Crystals that contain vanadium: calculated transverse speed of sound and bulk modulus

For 13 crystals that contain vanadium, we calculated the transverse speed of sound and bulk modulus with PBEsol, using the unnamed plane-wave code, and the results are collected in the table below. The calculations do not establish that every crystal listed here can be made, and a few of them exist only on paper.

| crystal | transverse speed of sound (km/s) | bulk modulus (GPa) |
|---|---|---|
| Mg2VGaP4 (I-4) | 2.3 | 68 |
| VFeBi (half-Heusler) | 1.7 | 156 |
| VMoGe4 (Cmmm) | 3.9 | 164 |
| V4Fe4BiAs3 (P-43m) | 3.0 | 192 |
| TaV2 (cubic Laves) | 1.9 | 212 |
| NbV5CoRh (Pmm2) | 3.7 | 226 |
| V2Mo (cubic Laves) | 3.2 | 229 |
| V2CrFe (Heusler) | 3.9 | 255 |
| VMnB2 (Amm2) | 5.6 | 278 |
| NbVBC (P3m1) | 4.9 | 279 |
| HfVN2 (P-6m2) | 3.8 | 294 |
| ZrV3N4 (Pm-3m) | 5.1 | 308 |
| TiTaVC3 (I4mm) | 5.0 | 308 |

In general, the transverse speed of sound is higher where the bulk modulus is higher, although the trend is not strict. The trend does not hold for V2Mo and VMoGe4. Although the bulk modulus of V2Mo, 229 GPa, is higher than that of VMoGe4, 164 GPa, its transverse speed of sound is lower, at 3.2 km/s against 3.9 km/s. The values of the transverse speed of sound span from 1.7 km/s, found for VFeBi, to 5.6 km/s, found for VMnB2.